Below are 13 lead-doped crystals, each with its change in volume per atom and distance to the site's neighbours as calculated with r2SCAN+rVV10 in the unnamed plane-wave code.

<table>
<tr><th>crystal</th><th>crystal structure</th><th>defect</th><th>change in volume (%)</th><th>mean distance to neighbours (Å)</th></tr>
<tr><td>AlBPN</td><td>P-6m2</td><td>Pb-doped, cell of 36 atoms</td><td>-0.06</td><td>2.10</td></tr>
<tr><td>AlGa5N6</td><td>P3m1</td><td>Pb-doped, cell of 48 atoms</td><td>2.50</td><td>2.20</td></tr>
<tr><td>NbInO4</td><td>P2/c</td><td>Pb-doped, cell of 24 atoms</td><td>2.50</td><td>2.29</td></tr>
<tr><td>SnO</td><td>P4/nmm</td><td>Pb-doped, cell of 32 atoms</td><td>1.18</td><td>2.36</td></tr>
<tr><td>Zr2NbMoN4</td><td>Pmm2</td><td>Pb-doped, cell of 32 atoms</td><td>2.79</td><td>2.48</td></tr>
<tr><td>LaBiTeO2</td><td>I4mm</td><td>Pb-doped, cell of 25 atoms</td><td>2.65</td><td>2.50</td></tr>
<tr><td>Al3InBAs5</td><td>R3m</td><td>Pb-doped, cell of 40 atoms</td><td>0.90</td><td>2.70</td></tr>
<tr><td>AlAgS2</td><td>P3m1</td><td>Pb-doped, cell of 36 atoms</td><td>3.32</td><td>2.71</td></tr>
<tr><td>ZnS</td><td>zinc blende</td><td>Pb-doped, cell of 32 atoms</td><td>3.89</td><td>2.75</td></tr>
<tr><td>HgS</td><td>zinc blende</td><td>Pb-doped, cell of 32 atoms</td><td>1.84</td><td>2.80</td></tr>
<tr><td>BaCaTi2O6</td><td>Amm2</td><td>Pb-doped, cell of 40 atoms</td><td>-1.54</td><td>2.81</td></tr>
<tr><td>Al2Ga3InSb6</td><td>P31m</td><td>Pb-doped, cell of 36 atoms</td><td>2.23</td><td>2.93</td></tr>
<tr><td>MoTe2</td><td>P6_3/mmc</td><td>Pb-doped, cell of 24 atoms</td><td>4.22</td><td>3.01</td></tr>
</table>

Knowing the change in volume per atom of a crystal in this table tells us little about its distance to the site's neighbours. Averaged over the 3 crystals that contain nitrogen, the distance to the site's neighbours is 2.26 Å. Over the remaining ones it is 2.69 Å. The distance to the site's neighbours ranges from 2.10 Å for Pb-doped AlBPN up to 3.01 Å for Pb-doped MoTe2.